Properties of crystals of two elements: elastic constant C12, volume per atom and shear modulus

The table below lists the elastic constant C12, volume per atom and shear modulus of 6 crystals of two elements, calculated with vdW-DF-cx in SIESTA. Values of the mean atomic mass come from the chemical formula alone and are not outputs of the calculations.

```
crystal  structure  C12 (GPa)  volume per atom (Å³)  mean atomic mass (u)  shear modulus (GPa)
LuMg     CsCl type         42                 25.01                   100                 23.9
NiCl2         R-3m         30                 19.26                    43                 17.1
SnTe2         R-3m         39                 31.69                   125                  9.1
AlN       wurtzite        133                 10.61                    20                119.9
ZrO2      P4_2/nmc        224                 11.22                    41                 83.8
Sn3N4        Fd-3m        114                 13.81                    59                 89.7
```

In most cases, a crystal with a higher elastic constant C12 than another also has the higher shear modulus of the two. The tendency does not hold for SnTe2 and NiCl2: SnTe2 has the higher elastic constant C12 of the two, 39 GPa against 30 GPa, but its shear modulus, 9.1 GPa, is lower than that of NiCl2, 17.1 GPa. Among these crystals, ZrO2 shows the highest elastic constant C12 (224 GPa), while NiCl2 shows the lowest (30 GPa).